**Poisson's ratio and volume per atom calculated for crystals that contain selenium**

Using VASP 6.6.1, the Poisson's ratio and volume per atom of the 6 crystals that contain selenium collected in this table were computed with r2SCAN.

| crystal | Poisson's ratio | volume per atom (Å³) |
|---|---|---|
| PdPt3Se8 (R-3) | 0.3785 | 19.79 |
| Cd4Te3Se (Amm2) | 0.3501 | 33.61 |
| Al2CuPSe2 (I-4m2) | 0.2992 | 21.20 |
| Pb3SeS2 (P-3m1) | 0.2652 | 27.57 |
| HgSe (P3_221) | 0.2291 | 27.84 |
| ZrSiSe (P4/nmm) | 0.1969 | 18.61 |

Comparing the Poisson's ratio with the volume per atom across the table reveals no systematic trend. Across the table, the volume per atom ranges from 18.61 Å³ for ZrSiSe to 33.61 Å³ for Cd4Te3Se.